For 17 crystals of two elements, I give the density of states near the Fermi level and formation energy below. These are calculated values, obtained with PBE+D3(BJ) as implemented in Quantum ESPRESSO.

| crystal | structure | DOS within 0.2 eV of the Fermi level (states/eV per atom) | formation energy (eV/atom) |
|---|---|---|---|
| AlGa | Aem2 | 0.158 | 0.091 |
| GaN | WC type | 0.258 | 0.354 |
| In2Te3 | R-3m | 0.275 | -0.251 |
| SbP2 | P2_1/m | 0.381 | 0.144 |
| GeTe2 | P4_2/nmc | 0.404 | 0.049 |
| GeC | rock salt | 0.415 | 1.137 |
| HgS | rock salt | 0.447 | -0.129 |
| BiSb | zinc blende | 0.496 | 0.364 |
| LaTl2 | P6_3/mmc | 0.584 | -0.341 |
| InSe | zinc blende | 0.595 | -0.220 |
| CuSe | NiAs type | 0.595 | -0.055 |
| AgF2 | rutile | 0.603 | -1.077 |
| ZnSe2 | CdI2 type | 0.659 | -0.125 |
| Ba3C | P6_3/mcm | 0.895 | 0.327 |
| Ba3B | P6_3/mcm | 1.435 | 0.420 |
| Ba3Si | P6_3/mcm | 1.520 | -0.056 |
| Ba3Ge | P6_3/mcm | 1.589 | -0.191 |

The density of states near the Fermi level is highest for Ba3Ge and lowest for AlGa, at 1.589 states/eV per atom and 0.158 states/eV per atom respectively. Sorting by density of states near the Fermi level does not bring the formation energy into any recognisable order. The series Ba3C 0.895 states/eV per atom, Ba3Si 1.520 states/eV per atom, Ba3Ge 1.589 states/eV per atom varies a single element down its group. The density of states near the Fermi level rises throughout.